Birefringence, refractive index and density in a set of crystals that contain sodium

The values in the following table are birefringence, refractive index and density for 8 crystals that contain sodium, all computed with PBEsol in the unnamed plane-wave code.

| crystal | structure | birefringence, extraordinary less ordinary index | long-wavelength refractive index | density (g/cm³) |
|---|---|---|---|---|
| NaAlS2 | I-42d | 0.00 | 2.0 | 2.13 |
| Na2MoO4 | spinel | 0.00 | 1.7 | 3.65 |
| KNaNb2O6 | R3m | −0.09 | 2.3 | 4.53 |
| K3NaTeSeO8 | P3m1 | 0.02 | 1.6 | 3.37 |
| K2Na3Br5 | I4/mmm | −0.01 | 1.7 | 3.03 |
| NaCdAgSiS4 | I-4 | −0.02 | 2.3 | 3.67 |
| NaGaSnS4 | I-4 | 0.00 | 2.3 | 3.16 |
| NaTi2BiO6 | R3 | −0.22 | 2.6 | 6.06 |

The highest density in the table belongs to NaTi2BiO6 (6.06 g/cm³), the lowest to NaAlS2 (2.13 g/cm³). There is a tendency for the birefringence to go down as the density goes up, with some exceptions. For Na2MoO4 and K2Na3Br5 the order is different: Na2MoO4 has the higher density (3.65 g/cm³ versus 3.03 g/cm³), while its birefringence (0.00) is higher than that of K2Na3Br5 (-0.01). The 4 crystals that contain oxygen have a mean density of 4.40 g/cm³, the others one of 3.00 g/cm³.